The table below lists the minimum optical phonon frequency, maximum zone-centre phonon frequency without LO shift, mean nearest-neighbour distance and density of 13 crystals of three elements, calculated with MACE-MPA-0+D3(BJ) in MACE.

```
crystal            min. optical phonon at Γ (cm⁻¹)  max. phonon at Γ, no LO shift (cm⁻¹)  mean nearest-neighbour distance (Å)  density (g/cm³)
GeSnSe4 (C2/m)                                53.4                                   216                               2.6057              6.0
LiScO2 (P4_12_12)                             39.2                                   630                               1.9546              2.7
In4I3Cl (P3m1)                                16.7                                   155                               3.0677              4.8
Mo3Se2S4 (Cm)                                109.9                                   452                               2.4337              5.7
NbAlO4 (P-4m2)                               −49.8                                   707                               1.9096              5.1
InAlSb2 (P-4m2)                               50.5                                   294                               2.7049              5.1
Al4SbAs3 (P-43m)                              84.0                                   338                               2.4815              3.9
NaNO2 (Imm2)                                 137.6                                  1326                               1.5731              2.1
YInN2 (I4_1/amd)                             113.1                                   462                               2.3144              7.1
Ba2SeS (P4/mmm)                               57.7                                   149                               3.2510              4.7
Ca2In2O5 (Ima2)                               41.6                                   627                               2.1330              5.0
Zr3HfO8 (R-3m)                                81.4                                   660                               2.2022              7.2
In2PN (P-4m2)                                 77.8                                   429                               2.2839              5.7
```

Across the table, the minimum optical phonon frequency gave no clear indication of the density. Zr3HfO8 came out with the highest density, 7.2 g/cm³, while NaNO2 had the lowest density, 2.1 g/cm³. In the phonon table, negative frequencies stood for imaginary ones, which meant that the structure was not stable in this form.